Table of minimum direct gap and electron affinity for films with (11-20) faces

Listed here are 9 films with (11-20) faces with their minimum direct gap and electron affinity, calculated at the PBEsol level using Quantum ESPRESSO.

```json
[
  {"crystal": "NaScO2(11-20)", "crystal structure": "R-3m", "film": "9.4 Å", "minimum direct gap (eV)": 3.12, "electron affinity (eV)": 1.46},
  {"crystal": "Si(11-20)", "crystal structure": "P6_3/mmc", "film": "9.6 Å, H-capped", "minimum direct gap (eV)": 1.52, "electron affinity (eV)": 3.51},
  {"crystal": "AlIn2SbAs2(11-20)", "crystal structure": "P3m1", "film": "4.3 Å", "minimum direct gap (eV)": 1.57, "electron affinity (eV)": 3.69},
  {"crystal": "CuCl(11-20)", "crystal structure": "wurtzite", "film": "7.4 Å", "minimum direct gap (eV)": 1.36, "electron affinity (eV)": 4.00},
  {"crystal": "AlGa4Sb5(11-20)", "crystal structure": "R3m", "film": "8.7 Å", "minimum direct gap (eV)": 1.00, "electron affinity (eV)": 4.04},
  {"crystal": "In2CS(11-20)", "crystal structure": "R3m", "film": "3.8 Å", "minimum direct gap (eV)": 1.53, "electron affinity (eV)": 4.18},
  {"crystal": "InBSbP(11-20)", "crystal structure": "P3m1", "film": "3.9 Å", "minimum direct gap (eV)": 0.93, "electron affinity (eV)": 4.31},
  {"crystal": "In2AsP(11-20)", "crystal structure": "R3m", "film": "6.3 Å", "minimum direct gap (eV)": 0.80, "electron affinity (eV)": 4.62},
  {"crystal": "Ga4InP5(11-20)", "crystal structure": "R3m", "film": "5.9 Å", "minimum direct gap (eV)": 0.60, "electron affinity (eV)": 4.98}
]
```

- The table shows a general trend of smaller minimum direct gaps in crystals with larger electron affinities.
- The tendency does not hold for In2CS(11-20) and CuCl(11-20). The electron affinity is 4.18 eV for In2CS(11-20) and 4.00 eV for CuCl(11-20), so it is larger for In2CS(11-20), whereas the minimum direct gap of In2CS(11-20) (1.53 eV) is larger than that of CuCl(11-20) (1.36 eV).
- The 3 crystals that contain phosphorus have a mean minimum direct gap of 0.78 eV, and the others one of 1.68 eV.